The table below lists the gap between filled and empty levels and maximum shift of a host atom of 7 oxygen interstitials in crystals that contain oxygen, calculated with PBE in the unnamed plane-wave code.

| crystal | crystal structure | defect | gap between filled and empty levels (eV) | max. shift of a host atom (Å) |
|---|---|---|---|---|
| LaSc2GaO6 | R3 | O interstitial, cell of 41 atoms | 4.041 | 0.8 |
| ZrHfSi2O8 | Pm | O interstitial, cell of 25 atoms | 3.891 | 1.3 |
| NaLiTaNbO6 | R3 | O interstitial, cell of 41 atoms | 2.953 | 0.6 |
| ZrTi3O8 | Cm | O interstitial, cell of 49 atoms | 2.354 | 0.7 |
| SnSiO4 | Cmmm | O interstitial, cell of 25 atoms | 1.998 | 0.7 |
| InGaZnO4 | R3m | O interstitial, cell of 29 atoms | 0.784 | 0.7 |
| Li2PdO2 | Immm | O interstitial, cell of 46 atoms | 0.706 | 0.4 |

The maximum shift of a host atom ranges from 0.4 Å for the O interstitial in Li2PdO2 to 1.3 Å for the O interstitial in ZrHfSi2O8. In this set, a larger gap between filled and empty levels generally comes with a larger maximum shift of a host atom, although the relation is not strict. The trend has exceptions. The O interstitial in NaLiTaNbO6 has a larger gap between filled and empty levels than the O interstitial in SnSiO4 (2.953 eV against 1.998 eV), yet its maximum shift of a host atom, 0.6 Å, is smaller than that of the O interstitial in SnSiO4, 0.7 Å.